This data set lists the degree of spin polarisation near the Fermi level, density and mean nearest-neighbour distance of 13 crystals that contain silver, all calculated with PBEsol in VASP 6.6.1.

| crystal | degree of spin polarisation (%) | density (g/cm³) | mean nearest-neighbour distance (Å) |
|---|---|---|---|
| Co4AgPdSn2 (R3m) | 71.1 | 10.066 | 2.57 |
| FeAgO2 (R-3m) | 89.0 | 7.515 | 1.97 |
| Y2CoAg (P4/mmm) | 2.0 | 7.019 | 2.93 |
| Ag3Ir (Pmm2) | 2.4 | 13.511 | 2.72 |
| Co2NiAg (P4/mmm) | 78.6 | 9.861 | 2.53 |
| Li3Ce2Ag (R-3m) | 45.6 | 5.480 | 2.87 |
| AlCoAg2 (R-3m) | 56.9 | 8.429 | 2.72 |
| Sr2CrAgO4 (P4/mmm) | 76.8 | 5.899 | 2.19 |
| K2AgRuF6 (Fm-3m) | 100.0 | 4.164 | 2.24 |
| CoCu4Ag (R-3m) | 64.0 | 8.001 | 2.37 |
| CoCu5AgPt (Pmm2) | 58.7 | 11.351 | 2.52 |
| CoCuAg2Sn2 (Immm) | 27.2 | 9.222 | 2.64 |
| MnAg3 (Pmm2) | 40.9 | 9.740 | 2.81 |

Crystals with a larger mean nearest-neighbour distance mostly have a lower degree of spin polarisation near the Fermi level, though not in every case. Li3Ce2Ag and Ag3Ir go against this tendency. The mean nearest-neighbour distance of Li3Ce2Ag (2.87 Å) is larger than that of Ag3Ir (2.72 Å), yet its degree of spin polarisation near the Fermi level (45.6 %) is higher than the degree of spin polarisation near the Fermi level of Ag3Ir (2.4 %). K2AgRuF6 has the highest degree of spin polarisation near the Fermi level in this set, 100.0 %, while Y2CoAg has the lowest, 2.0 %. Whether each of these crystals can be made is not something these calculations can show. Some exist only on paper.